### Crystals of space group Fm-3m: calculated minimum direct gaps

For 13 crystals of space group Fm-3m, the minimum direct gaps were calculated with G0W0@PBE in VASP. The results are given in the following table. Structural relaxation was carried out in advance with r2SCAN, not with the method used for the values reported here. The mean atomic mass listed in the table is obtained from the formula and not from the calculations.

| crystal | minimum direct gap (eV) | mean atomic mass (u) |
|---|---|---|
| SbF3 | 4.903 | 45 |
| Li3Bi | 1.681 | 57 |
| Tl2SiF6 | 7.653 | 61 |
| Cs2PbCl6 | 3.079 | 76 |
| Sr2HfPbO6 | 3.697 | 66 |
| Ca2ZrPbO6 | 3.999 | 47 |
| Ba2TaAlO6 | 5.135 | 58 |
| AsF3 | 3.530 | 33 |
| BiF3 | 5.878 | 66 |
| Rb2TiCl6 | 4.814 | 48 |
| Ba2ZrTiO6 | 3.736 | 51 |
| Rb2TaNbO6 | 2.552 | 54 |
| K2TaNbO6 | 2.724 | 45 |

From these data, no systematic connection between mean atomic mass and minimum direct gap can be identified. A monotonic increase in minimum direct gap is seen down the group in the series AsF3 3.530 eV, SbF3 4.903 eV, BiF3 5.878 eV. The largest minimum direct gap in the table belongs to Tl2SiF6 (7.653 eV). The smallest belongs to Li3Bi (1.681 eV).